Table of density and volume per atom for crystals of space group P4/mmm

For 10 crystals of space group P4/mmm, density and volume per atom were computed with PET-MAD-S 1.6, using UPET 0.3.1, and are collected below.

\begin{tabular}{lrr}
\hline
crystal & density (g/cm³) & volume per atom (Å³) \\
\hline
NbCo6W & 11.383 & 11.5 \\
BaSr2Nb3O9 & 6.085 & 13.4 \\
SrPbF4 & 6.112 & 16.8 \\
Nb4WMo3 & 10.356 & 16.9 \\
In2SbN & 7.134 & 21.3 \\
HfTeF2 & 5.960 & 24.0 \\
KLiBr2 & 3.228 & 26.5 \\
CsScBr2Cl & 4.078 & 30.4 \\
Cs2LiAsI6 & 4.560 & 40.4 \\
CsRbPb2I6 & 4.551 & 50.9 \\
\hline
\end{tabular}

CsRbPb2I6 has the largest volume per atom of the set, 50.9 Å³, while the smallest volume per atom is that of NbCo6W, 11.5 Å³. As a rule, though with exceptions, the volume per atom is smaller in crystals whose density is higher.

An exception is Nb4WMo3 against BaSr2Nb3O9. Its density is higher (10.356 g/cm³ against 6.085 g/cm³), yet its volume per atom is larger (16.9 Å³ against 13.4 Å³). Density of Nb4WMo3 exceeds that of BaSr2Nb3O9 even with a larger volume per atom, because its atoms weigh more on average, 105 u compared with 49 u. Also off the trend are Cs2LiAsI6 and KLiBr2. The density of Cs2LiAsI6 is higher (4.560 g/cm³ against 3.228 g/cm³), while its volume per atom is larger than that of KLiBr2 (40.4 Å³ against 26.5 Å³). Why is Cs2LiAsI6 denser than KLiBr2 despite the larger volume per atom? Its atoms are heavier on average (111 u versus 51 u), which outweighs the extra volume in the ratio that defines density. Those that contain caesium, 3 in number, average a volume per atom of 40.6 Å³. For the other crystals the mean is 18.6 Å³.